Calculated formation energy, density, static permittivity and band gap of crystals that contain nitrogen

For 12 crystals that contain nitrogen, I computed the formation energy, density, static permittivity and band gap with VASP at the PBEsol level, and the results are collected in the following table.

| crystal | structure | formation energy (eV/atom) | density (g/cm³) | static relative permittivity | band gap (eV) |
|---|---|---|---|---|---|
| Ga2InN3 | P-3m1 | -0.03 | 7.8 | 90.32 | 0.415 |
| Ga3B3As2N4 | Cm | -0.12 | 5.6 | 17.79 | 1.552 |
| Ge2SiN4 | R3m | -0.45 | 5.8 | 14.96 | 1.902 |
| SrC2S2N2 | C2/c | -0.47 | 2.6 | 6.90 | 3.686 |
| KNaZrN2 | P-4m2 | -0.48 | 3.1 | 24.47 | 1.465 |
| NaTiCuN2 | P-4m2 | -0.66 | 3.9 | 15.90 | 1.112 |
| ScZn2PN4 | I-4 | -0.83 | 4.8 | 11.49 | 2.167 |
| ScAlGaInN4 | Pm | -0.89 | 5.1 | 11.37 | 1.799 |
| ZrBN2Cl | I-4m2 | -1.23 | 4.1 | 18.64 | 2.569 |
| Sc2AlN3 | Imm2 | -1.58 | 3.4 | 11.77 | 2.291 |
| Th2TeN2 | I4/mmm | -1.91 | 9.6 | 31.07 | 1.501 |
| Th2SeN2 | I4/mmm | -1.98 | 9.5 | 42.77 | 1.720 |

Where one crystal has a larger band gap than another, its static permittivity is in most cases lower. ZrBN2Cl does not fit this tendency: its band gap is larger than that of ScAlGaInN4 (2.569 eV against 1.799 eV), yet its static permittivity is higher (18.64 against 11.37).